Results on densities of states near the Fermi level for crystals that contain phosphorus

Calculations with PW91 in VASP have now been completed for 7 crystals that contain phosphorus, and the table presents the resulting densities of states near the Fermi level. All calculations start from structures that had previously been relaxed with PBE. It should be stated that the mean atomic mass follows from the formula alone and is not a calculated quantity.

```
crystal          DOS within 0.2 eV of the Fermi level (states/eV per atom)  mean atomic mass (u)
Hg2PBr (R3m)                                                           0.1                128.01
Hg2PCl (R3m)                                                           0.2                116.90
WP2 (Cmc2_1)                                                           0.2                 81.93
Ru2SbP (Pmn2_1)                                                        0.5                 88.72
ZrZnP (P-62m)                                                          0.6                 62.53
ZrCoP (P-62m)                                                          0.6                 60.38
VMnP2 (P-3m1)                                                          0.8                 41.96
```

Among all entries, the density of states near the Fermi level is highest for VMnP2, with 0.8 states/eV per atom, and lowest for Hg2PBr, with 0.1 states/eV per atom. In general, the higher the mean atomic mass, the lower the density of states near the Fermi level, with some exceptions. The comparison of Ru2SbP with WP2 runs against this tendency. Although the mean atomic mass of Ru2SbP is higher, at 88.72 u compared with 81.93 u, its density of states near the Fermi level of 0.5 states/eV per atom is higher than the 0.2 states/eV per atom of WP2.